This table collects calculated maximum atomic spin moment and gap between filled and empty levels for 7 point defects in crystals that contain zinc. The method throughout is HISS, and the program is the unnamed code. The crystal structures were relaxed beforehand with r2SCAN, a different method from the one used for the values here.

```
crystal     crystal structure                                      defect  max. spin moment of an atom (μB)  gap between filled and empty levels (eV)
ZnMoO4                      –           Li-doped, sheet, cell of 36 atoms                             0.648                                       0.9
Cu2ZnSnS4                 I-4                   W-doped, cell of 32 atoms                             1.251                                       1.6
Cu2ZnSnSe4                I-4                  Re-doped, cell of 40 atoms                             0.692                                       1.2
ZnSe              zinc blende  close pair of Fe dopants, cell of 54 atoms                             3.589                                       2.8
Ba3ZnN2O               P4/mmm                  Si-doped, cell of 28 atoms                             0.227                                       0.0
ZnGeO3                   Pnma                  Ga-doped, cell of 40 atoms                             0.224                                       0.1
Zn2Cd2SeS3                R3m  Cd vacancy (site 1 of 2), cell of 31 atoms                             0.392                                       0.0
```

Of the crystals listed, 3 contain oxygen. Their mean gap between filled and empty levels is 0.3 eV, while that of the others is 1.4 eV. The gap between filled and empty levels and the maximum atomic spin moment tend to go together here. Where the gap between filled and empty levels is larger, the maximum atomic spin moment is mostly larger as well. Compare Ga-doped ZnGeO3 with the Cd vacancy in Zn2Cd2SeS3: the gap between filled and empty levels of Ga-doped ZnGeO3 is larger (0.1 eV against 0.0 eV), while its maximum atomic spin moment is smaller (0.224 μB against 0.392 μB). This runs against the tendency.